This table holds calculated minimum direct gap, electron affinity and ionisation energy for 12 films that contain tellurium. The calculations used HSE03 and were run in VASP. For the structures, I used the result of a relaxation with PBEsol done before these runs.

| crystal | crystal structure | film | minimum direct gap (eV) | electron affinity (eV) | ionisation energy (eV) |
|---|---|---|---|---|---|
| Zn2TeS(11-20) | P3m1 | 4.0 Å | 3.692 | 2.6 | 6.337 |
| Cd2TeS(11-20) | – | 8 Å, Te at the surface | 2.577 | 3.5 | 6.094 |
| CdTe(11-20) | wurtzite | 9.2 Å | 2.297 | 3.5 | 5.782 |
| Zn5TeSe2S2(100) | Imm2 | 6.0 Å | 2.232 | 3.5 | 5.569 |
| Pb5TeSe2S2(11-20) | R-3m | 4.3 Å | 1.909 | 3.1 | 5.001 |
| Hg3Te2Se(100) | I-4m2 | 4.5 Å | 1.559 | 3.8 | 5.362 |
| Ag6TeO6(11-20) | R-3 | 10.3 Å | 1.307 | 4.5 | 5.589 |
| PbTe(001) | rock salt | 9.6 Å | 1.062 | 3.6 | 4.664 |
| GeSnTe2(010) | Cm | 8.6 Å | 0.829 | 3.9 | 4.660 |
| Pb2TeS(110) | P4/mmm | 12.6 Å | 0.822 | 3.8 | 4.594 |
| Ge2SnTe3(010) | Cm | 6.4 Å | 0.781 | 4.1 | 4.793 |
| HgTe(10-10) | wurtzite | 16.0 Å | 0.624 | 4.5 | 5.121 |

Where the electron affinity is larger, the minimum direct gap is mostly smaller. Ag6TeO6(11-20) does not follow this: its electron affinity is larger than that of Pb2TeS(110) (4.5 eV against 3.8 eV), yet its minimum direct gap is larger (1.307 eV against 0.822 eV). The minimum direct gap is largest for Zn2TeS(11-20) (3.692 eV) and smallest for HgTe(10-10) (0.624 eV). The 5 crystals that contain sulfur have a mean minimum direct gap of 2.246 eV, the others a mean of 1.208 eV.